# Crystals that contain nitrogen: volume per atom, formation energy and density

For 9 crystals that contain nitrogen we calculated the volume per atom, formation energy and density with PBE+rVV10L in VASP 6.6.1, and the table collects those values. Unlike the other values, the mean atomic mass doesn't come from a calculation. The formula fixes it. Some of these crystals exist only on paper, and calculations like these cannot tell us which of them can be made.

| crystal | volume per atom (Å³) | formation energy (eV/atom) | density (g/cm³) | mean atomic mass (u) |
|---|---|---|---|---|
| Ti2N2O (Cmc2_1) | 16.5 | -1.86 | 2.8 | 28 |
| Ge2N2O (Cmc2_1) | 14.0 | -0.60 | 4.5 | 38 |
| AlGa2SbN4 (P-42m) | 13.1 | -0.23 | 5.5 | 43 |
| YAlInN3 (P3m1) | 12.0 | -0.80 | 6.3 | 45 |
| TaNbN2 (P-6m2) | 10.7 | -1.21 | 11.7 | 75 |
| TaMoN2 (Pmm2) | 10.5 | -0.85 | 12.1 | 76 |
| Nb2VCN2 (I4/mmm) | 10.4 | -0.92 | 7.4 | 46 |
| MoN (P6_3mc) | 10.1 | -0.53 | 9.1 | 55 |
| TaVN2 (Pmm2) | 9.8 | -1.21 | 11.0 | 65 |

Every crystal keeps its position whether you sort by mean atomic mass or by density. Take the 3 crystals that contain tantalum. Their mean density is 11.6 g/cm³. For the remaining crystals it's 5.9 g/cm³.